### How crystals that contain phosphorus differ in Poisson's ratio and band gap

Collected below are 8 crystals that contain phosphorus and their Poisson's ratio and band gap, each value the result of a PBEsol calculation in VASP.

```
crystal            Poisson's ratio  band gap (eV)
Y2AsP (P4/mmm)               0.225           0.00
Zn2Si2AsP3 (C2)              0.252           1.10
Al2GaBi2P (Imm2)             0.274           0.00
Al2GaP2N (P3m1)              0.285           0.00
Li2InPTe (P4/mmm)            0.292           0.00
Ba2BiPO6 (Fm-3m)             0.292           2.65
In3SbAsP (Pm)                0.295           0.00
RbTiPBr2 (P-6m2)             0.400           0.00
```

Set side by side, the band gaps and Poisson's ratios in the table do not follow each other in any obvious way. On average, the Poisson's ratio comes to 0.257 for the 3 crystals that contain arsenic, and to 0.309 for the rest. Looking at Poisson's ratio alone, RbTiPBr2 leads with 0.400, and Y2AsP trails with 0.225.